Longitudinal speeds of sound for a set of crystals that contain oxygen

Using MACE-MPA-0 in MACE, we obtain the longitudinal speeds of sound of 13 crystals that contain oxygen. The table below lists the results. The column for mean atomic mass comes from the formula alone and not from the calculations. Whether every crystal in this list can be made remains open, since calculations like these do not address it. Some are known only on paper.

| crystal | structure | longitudinal speed of sound (km/s) | mean atomic mass (u) |
|---|---|---|---|
| CuAgO | Cmme | 3.4 | 62.5 |
| Zn3Sb2O8 | C2/c | 3.6 | 43.7 |
| Cd2SO | P4/mmm | 4.8 | 68.2 |
| HgGeO3 | R-3c | 5.4 | 64.2 |
| ZrHf3O8 | I-42d | 5.5 | 62.9 |
| SrHf2PbO6 | P4/mmm | 5.8 | 74.8 |
| NbRhIr2O8 | Imm2 | 6.0 | 59.0 |
| BaCaRu2O6 | P4/mmm | 6.1 | 47.6 |
| Sr2ZrSnO6 | Fm-3m | 6.8 | 48.1 |
| ZrHfGe2O8 | I-4 | 6.9 | 45.2 |
| TiMn3O6 | R3 | 7.1 | 30.9 |
| MgSiO3 | C2/m | 8.3 | 20.1 |
| Al4GaCuO8 | F-43m | 8.4 | 26.4 |

The longitudinal speed of sound ranges from 3.4 km/s for CuAgO to 8.4 km/s for Al4GaCuO8. In most cases, a crystal with a higher mean atomic mass has a lower longitudinal speed of sound.

An exception is SrHf2PbO6: its mean atomic mass of 74.8 u is higher than that of CuAgO (62.5 u), while its longitudinal speed of sound of 5.8 km/s is higher than that of CuAgO (3.4 km/s). With 62.5 u and 62.9 u, the mean atomic mass of CuAgO and ZrHf3O8 is almost equal, while the longitudinal speed of sound is 3.4 km/s for CuAgO and 5.5 km/s for ZrHf3O8.